**Crystals of space group P3m1: calculated formation energy and volume per atom**

What follows is a table of 10 crystals of space group P3m1 with their formation energy and volume per atom. None of the values is measured. All were calculated at the RPBE level using VASP.

| crystal | formation energy (eV/atom) | volume per atom (Å³) |
|---|---|---|
| CoNi2Pt2Si4 | -0.3045 | 14.66 |
| Cd2TeSe | -0.5477 | 34.56 |
| Zn2TeSe | -0.5612 | 27.69 |
| ZrHfCrN3 | -1.1303 | 11.07 |
| Ti2NbW3N6 | -0.6005 | 10.34 |
| GaInSb2 | -0.1413 | 34.45 |
| Ta3VC2 | -0.5839 | 13.47 |
| TiWN | -0.6396 | 12.47 |
| Hg2TeSe | -0.0394 | 35.45 |
| ZrHfTiN3 | -1.5369 | 11.38 |

There is a tendency here: where the volume per atom is larger, the formation energy is mostly higher as well. ZrHfTiN3 does not fit this tendency: its volume per atom is larger than that of Ti2NbW3N6 (11.38 Å³ against 10.34 Å³), yet its formation energy is lower (-1.5369 eV/atom against -0.6005 eV/atom). These results say nothing about whether every crystal here can be made, and some of them exist only on paper.